We calculated the formation energy, elastic constant C11 and elastic constant C13 of 6 crystals that contain carbon with r2SCAN as implemented in the unnamed code, and the table that follows reports the values obtained.

\begin{tabular}{lrrrr}
\hline
crystal & structure & formation energy (eV/atom) & C11 (GPa) & C13 (GPa) \\
\hline
HfTa3C4 & I4/mmm & -0.8576 & 688 & 128.56 \\
Hf2TiC2N & P3m1 & -1.3904 & 520 & 121.79 \\
Hf2TaNbC4 & P4/mmm & -0.9409 & 563 & 116.65 \\
Hf2WCN2 & P3m1 & -0.9352 & 542 & 100.81 \\
Zr3HfAl2C2 & P3m1 & -0.7827 & 283 & 66.32 \\
LuB2C2 & P4/mbm & -0.5286 & 547 & 29.81 \\
\hline
\end{tabular}

Of all the crystals listed, HfTa3C4 shows the highest elastic constant C13 (128.56 GPa) and LuB2C2 the lowest (29.81 GPa). A general tendency emerges from the data, in that a lower formation energy is usually found in crystals with a higher elastic constant C13. One pair that departs from this trend is HfTa3C4 and Hf2TaNbC4. Although the elastic constant C13 of HfTa3C4 is higher (128.56 GPa compared with 116.65 GPa), its formation energy of -0.8576 eV/atom is higher than the -0.9409 eV/atom found for Hf2TaNbC4.